# The formation energy, Fermi velocity and density of states near the Fermi level of crystals of two elements

The table lists the formation energy, Fermi velocity and density of states near the Fermi level of 7 crystals of two elements, calculated with PBEsol in VASP 6.6.1.

| crystal | formation energy (eV/atom) | mean Fermi velocity (×10⁵ m/s) | DOS within 0.2 eV of the Fermi level (states/eV per atom) |
|---|---|---|---|
| CuAg (C2/m) | 0.086 | 9.9 | 0.294 |
| NaIn2 (I4/mmm) | −0.122 | 9.2 | 0.322 |
| InCd2 (I4/mmm) | 0.051 | 12.1 | 0.356 |
| In2Pd (antifluorite) | −0.407 | 11.7 | 0.378 |
| TaSi (Cmmm) | −0.299 | 8.4 | 0.408 |
| WMo3 (Cmmm) | 0.002 | 7.2 | 0.600 |
| CrCo2 (I4/mmm) | 0.057 | 2.7 | 1.468 |

In these crystals, the density of states near the Fermi level and the formation energy do not appear to be related in any clear way. Of all entries, the highest formation energy belongs to CuAg (0.086 eV/atom) and the lowest formation energy to In2Pd (−0.407 eV/atom).